On the change in volume per atom and distance to the site's neighbours of point defects in crystals that contain zirconium

The following table gives calculated values of the change in volume per atom and distance to the site's neighbours for 6 point defects in crystals that contain zirconium. All calculations were carried out with PW91 in SIESTA.

| crystal | crystal structure | defect | change in volume (%) | mean distance to neighbours (Å) |
|---|---|---|---|---|
| Ba2ZrTiO6 | Fm-3m | Pb-doped, cell of 40 atoms | -0.412 | 2.91 |
| ZrHf4N5 | Immm | 20% O | 0.145 | 2.31 |
| Zr2HfTiN4 | P4/mmm | 25% W | -2.347 | 2.23 |
| BaZr2PbO6 | Pmm2 | 16.7% F | 1.580 | 2.19 |
| ZrTiPb2O6 | Amm2 | 8.33% N | 0.147 | 2.18 |
| ZrHf2TiO8 | Pmm2 | F-doped, cell of 24 atoms | 1.165 | 2.05 |

Among the crystals of the table, BaZr2PbO6 with 16.7% F had the largest change in volume per atom, at 1.580 %, and Zr2HfTiN4 with 25% W the smallest, at -2.347 %. The change in volume per atom and the distance to the site's neighbours largely ran against each other: a larger change in volume per atom usually came with a smaller distance to the site's neighbours. This did not hold for Pb-doped Ba2ZrTiO6 and Zr2HfTiN4 with 25% W. The change in volume per atom of Pb-doped Ba2ZrTiO6 was larger (-0.412 % against -2.347 %), while its distance to the site's neighbours was larger (2.91 Å against 2.23 Å).